Using the unnamed code with r2SCAN, the electronic permittivity, minimum direct gap, bulk modulus and elastic constant C44 were calculated for 7 crystals that contain gallium. The table below shows what came out.

| crystal | structure | electronic relative permittivity | minimum direct gap (eV) | bulk modulus (GPa) | C44 (GPa) |
|---|---|---|---|---|---|
| Al3GaO6 | R-3 | 3.16 | 5.8 | 206.03 | 92 |
| GaN | rock salt | 7.31 | 3.4 | 243.89 | 235 |
| AlGa5N6 | R3 | 5.18 | 2.7 | 199.52 | 101 |
| Ga2CdO4 | spinel | 4.11 | 2.5 | 182.00 | 90 |
| GaCuO2 | R-3m | 5.47 | 2.2 | 174.84 | 33 |
| GaCuO2 | P6_3/mmc | 5.47 | 2.2 | 174.85 | 33 |
| Mg2GaAgSe4 | I-42m | 5.53 | 2.0 | 52.87 | 25 |

There is a tendency in the table: where the bulk modulus is higher, the elastic constant C44 is usually higher as well. It is a tendency, not a strict law, so some crystals may not follow it. One exception is given by Al3GaO6 and AlGa5N6, with values of bulk modulus of 206.03 GPa and 199.52 GPa and values of elastic constant C44 of 92 GPa and 101 GPa. Here the crystal with the higher bulk modulus, Al3GaO6, has the lower elastic constant C44.